Listed below are the distance to the site's neighbours and change in volume per atom of 7 manganese-doped crystals. All values were calculated with PBE in GPAW.

| crystal | crystal structure | defect | mean distance to neighbours (Å) | change in volume (%) |
|---|---|---|---|---|
| GaInCu2S4 | I-4 | Mn-doped, cell of 32 atoms | 2.3849 | 1.45 |
| SiGe3 | P3m1 | Mn-doped, cell of 36 atoms | 2.4539 | 0.17 |
| Si | diamond | Mn-doped, cell of 54 atoms | 2.3919 | 0.09 |
| Fe | bcc | Mn-doped, cell of 32 atoms | 2.4453 | -0.05 |
| Ge | P6_3/mmc | Mn-doped, cell of 32 atoms | 2.4361 | -0.41 |
| Cd3SeS2 | P3m1 | Mn-doped, cell of 36 atoms | 2.5231 | -0.93 |
| Ge7Sn | I-42m | Mn-doped, cell of 32 atoms | 2.4629 | -1.62 |

The crystals with a larger change in volume per atom mostly have a smaller distance to the site's neighbours. Against this tendency, Mn-doped SiGe3 has a larger change in volume per atom than Mn-doped Ge (0.17 % and -0.41 %) and still a larger distance to the site's neighbours (2.4539 Å and 2.4361 Å). In the table, the largest distance to the site's neighbours belongs to Mn-doped Cd3SeS2 (2.5231 Å) and the smallest distance to the site's neighbours to Mn-doped GaInCu2S4 (2.3849 Å).